### Crystals of space group R3m that contain germanium and their calculated elastic constant C12 and lattice parameter a

The table below lists the elastic constant C12 and lattice parameter a of 8 crystals of space group R3m that contain germanium, all calculated with Tersoff in LAMMPS.

```
crystal  C12 (GPa)  a (Å)
Si3Ge7          44  3.951
Si11Ge3         58  3.875
Si9Ge           61  3.857
Si9Ge5          54  3.897
SiGe9           40  3.984
Si13Ge          62  3.852
Si7Ge3          55  3.888
Si5Ge9          46  3.941
```

In this table the ranking by lattice parameter a is exactly the ranking by elastic constant C12 read backwards. The elastic constant C12 is highest for Si13Ge, at 62 GPa, and lowest for SiGe9, at 40 GPa.